For 12 crystals that contain hydrogen, the table reports the effective electron mass, band gap and volume per atom as calculated with r2SCAN+rVV10 in the unnamed plane-wave code. The mean atomic mass does not come from the calculations. It follows from the formula.

\begin{tabular}{lrrrr}
\hline
crystal & electron mass (mₑ) & band gap (eV) & volume per atom (Å³) & mean atomic mass (u) \\
\hline
PbHCl2 (P2\_1/c) & 0.8 & 1.0 & 25.701 & 69.78 \\
PbH22C16Br6N2F2 (P-1) & 2.5 & 1.3 & 12.305 & 19.73 \\
SnH22C16Br6N2F2 (P-1) & 2.5 & 2.5 & 12.150 & 17.93 \\
TeH5C9ClO (P-1) & 2.8 & 1.0 & 11.883 & 17.19 \\
RbKAl2H8 (Cmmm) & 0.4 & 3.0 & 11.838 & 15.55 \\
H8Se3C16 (P2\_12\_12\_1) & 3.0 & 2.7 & 11.611 & 16.19 \\
PH2C8OF3 (P-1) & 3.2 & 1.5 & 11.535 & 13.47 \\
H4SeC7 (Pbca) & 2.4 & 2.7 & 11.257 & 13.92 \\
LiH3CO3 (Pna2\_1) & 2.9 & 5.8 & 9.161 & 8.75 \\
H12C11S (P-1) & 3.3 & 2.8 & 9.030 & 7.34 \\
CrH2O2 (Cmc2\_1) & 0.6 & 1.2 & 8.928 & 17.20 \\
TaNbH2O6 (R-3) & 0.6 & 2.5 & 8.868 & 37.19 \\
\hline
\end{tabular}

As a rule, the band gap is smaller where the mean atomic mass is higher, with some exceptions. One exception involves TaNbH2O6 and TeH5C9ClO. The mean atomic mass of TaNbH2O6 (37.19 u) exceeds that of TeH5C9ClO (17.19 u), while its band gap (2.5 eV) is larger than that of TeH5C9ClO (1.0 eV).